**Crystals of space group Pmmm: formation energy and density**

This entry collects formation energy and density of 14 crystals of space group Pmmm. We calculated everything with r2SCAN, using VASP 6.6.1.

```
crystal      formation energy (eV/atom)  density (g/cm³)
InCuAu2                          -0.099             13.9
CoPd3Si8                         -0.230              5.6
Cr3GaB4                          -0.244              6.5
Hf2TaVSi4                        -0.302              9.2
CoNi3Si8                         -0.403              5.0
ZrNbSiGe                         -0.413              6.8
Cd2Pb2Te3Se                      -0.462              7.6
TaCuBr2F                         -0.712              6.3
ZnCd3O4                          -1.287              7.8
Ba2LaAg3O7                       -1.775              6.8
Ca3SnSe4                         -1.821              4.3
TaIrO4                           -1.958             10.6
HfNb3O8                          -3.032              6.8
HfTa2NbO8                        -3.054              8.8
```

We see no clear connection between formation energy and density for these crystals.